### Computed volume per atom and bulk modulus of crystals of space group R3 that contain sulfur

For 9 crystals of space group R3 that contain sulfur the volume per atom and bulk modulus were computed with PET-OMAD-S, using UPET 0.3.1, and the results are listed below. It is worth remembering that a calculation of this type cannot say whether a crystal can be made. Some of the ones listed here exist only on paper.

| crystal | volume per atom (Å³) | bulk modulus (GPa) |
|---|---|---|
| Sn3TeSe3S2 | 25.928 | 25 |
| Zr3TeSe3S2 | 25.031 | 26 |
| Ag6SbPS6 | 20.731 | 31 |
| AlGaIn2S6 | 19.678 | 85 |
| Mg2ZrTiS6 | 19.653 | 75 |
| AlGa2InS6 | 18.732 | 88 |
| Pd4Se5S3 | 18.415 | 94 |
| Pd4SeS7 | 17.114 | 102 |
| Ta3MoS6 | 16.994 | 146 |

Crystals with a higher bulk modulus tend to have a smaller volume per atom, though this is a tendency rather than a strict rule. AlGaIn2S6 and Mg2ZrTiS6 are a case where the trend breaks. Although AlGaIn2S6 has the higher bulk modulus, at 85 GPa versus 75 GPa, its volume per atom is larger, at 19.678 Å³ versus 19.653 Å³. Ta3MoS6 has the highest bulk modulus, at 146 GPa, while Sn3TeSe3S2 has the lowest, at 25 GPa.